### Calculated net spin moment per atom and work function of films that contain nickel

Calculated values of net spin moment per atom and work function for 7 films that contain nickel are collected in the table. The calculations used PBE+rVV10L in VASP. All structures come from an earlier relaxation with PBEsol, a different method.

| crystal | film | net moment per atom (μB) | work function (eV) |
|---|---|---|---|
| Fe4Ni(100) | 12 Å, Fe at the surface | 2.2 | 4.24 |
| Fe3NiRu(100) | 12 Å, Ru at the surface | 1.6 | 4.81 |
| Ni5Pd(100) | 8 Å, Ni at the surface | 0.6 | 4.63 |
| Ni3PdPt2(100) | 8 Å, Pt at the surface | 0.5 | 5.47 |
| FeNiB2(010) | 7 Å, Fe at the surface | 0.3 | 4.78 |
| VNi4Si2Ge(100) | 9 Å, V at the surface | 0.3 | 4.23 |
| Fe3Ni5Pd2B10(010) | 7 Å, Pd at the surface | 0.1 | 4.91 |

The net spin moment per atom is largest for Fe4Ni(100) (2.2 μB) and smallest for Fe3Ni5Pd2B10(010) (0.1 μB). No clear link between the work function and the net spin moment per atom can be seen here. The work function hardly separates Fe4Ni(100) (4.24 eV) from VNi4Si2Ge(100) (4.23 eV). Their net spin moment per atom, however, does: 2.2 μB for Fe4Ni(100) and 0.3 μB for VNi4Si2Ge(100).